This table gives the mean nearest-neighbour distances of 18 crystals of space group Pmm2. The figures were calculated, using TPSS within VASP 6.6.1. Unlike the other columns, the mean atomic mass is fixed by the formula and was not computed.

| crystal | mean nearest-neighbour distance (Å) | mean atomic mass (u) |
|---|---|---|
| PtIrW2 | 2.74 | 188.75 |
| BaPbPI | 3.00 | 125.60 |
| GaInSbAs | 2.61 | 95.31 |
| VWGe2 | 2.59 | 95.01 |
| AlInSbAs | 2.60 | 84.62 |
| TaMoN2 | 2.20 | 76.23 |
| SiGe2Sn | 2.52 | 73.01 |
| GaBSbAs | 2.30 | 69.30 |
| ScNbPb2O6 | 2.06 | 64.83 |
| AlGaSbP | 2.48 | 62.36 |
| GaIn7N8 | 2.12 | 61.59 |
| Sr2NbBiO6 | 2.10 | 57.31 |
| Nb4CN3 | 2.20 | 53.21 |
| Ba2NbAlO6 | 2.15 | 49.05 |
| BaSrTiSnO6 | 2.14 | 48.75 |
| Sr2NbSbO6 | 2.08 | 48.59 |
| CoNiSi2 | 2.34 | 43.45 |
| GeSiC2 | 1.79 | 31.18 |

The mean nearest-neighbour distance ranges from 1.79 Å for GeSiC2 up to 3.00 Å for BaPbPI. As a general trend, a crystal with a higher mean atomic mass tends to have a larger mean nearest-neighbour distance too. Compare ScNbPb2O6 with CoNiSi2. The mean atomic mass is 64.83 u for ScNbPb2O6 and 43.45 u for CoNiSi2, so ScNbPb2O6 has the higher mean atomic mass, but its mean nearest-neighbour distance is smaller: 2.06 Å against 2.34 Å.